Calculated mean nearest-neighbour distance, work function and surface energy for films with (110) faces

Here we have 9 films with (110) faces, and for each one the mean nearest-neighbour distance, work function and surface energy were calculated with PBEsol, using GPAW 26.7.0.

<table>
<tr><th>crystal</th><th>crystal structure</th><th>film</th><th>mean nearest-neighbour distance (Å)</th><th>work function (eV)</th><th>surface energy (J/m²)</th></tr>
<tr><td>MnFeNiPd(110)</td><td>P4mm</td><td>3.8 Å</td><td>2.43</td><td>4.7</td><td>2.105</td></tr>
<tr><td>TiVSi4(110)</td><td>F222</td><td>6.0 Å</td><td>2.44</td><td>4.3</td><td>2.639</td></tr>
<tr><td>CoAg(110)</td><td>P4/nmm</td><td>7.7 Å</td><td>2.46</td><td>4.6</td><td>1.568</td></tr>
<tr><td>Mn2CdSi(110)</td><td>P4/mmm</td><td>5.8 Å</td><td>2.51</td><td>4.4</td><td>1.596</td></tr>
<tr><td>Al2Pt(110)</td><td>antifluorite</td><td>12.5 Å</td><td>2.52</td><td>4.6</td><td>1.508</td></tr>
<tr><td>TiVGe4(110)</td><td>F222</td><td>8.5 Å</td><td>2.53</td><td>4.1</td><td>1.847</td></tr>
<tr><td>CuAu(110)</td><td>P4/mmm</td><td>8.0 Å</td><td>2.65</td><td>5.0</td><td>1.396</td></tr>
<tr><td>MgTi(110)</td><td>CsCl type</td><td>7.1 Å</td><td>2.79</td><td>4.2</td><td>1.532</td></tr>
<tr><td>TeSe(110)</td><td>P4/mmm</td><td>14.3 Å</td><td>2.82</td><td>4.7</td><td>0.236</td></tr>
</table>

TiVSi4(110) comes out with the highest surface energy in the table, 2.639 J/m², while TeSe(110) has the lowest, 0.236 J/m². Looking across the table, a higher surface energy tends to come with a smaller mean nearest-neighbour distance.

An exception is TiVGe4(110): its surface energy is higher than that of CoAg(110) (1.847 J/m² against 1.568 J/m²), yet its mean nearest-neighbour distance is larger (2.53 Å against 2.46 Å). The 3 crystals that contain titanium have a mean surface energy of 2.006 J/m², while the others average 1.401 J/m².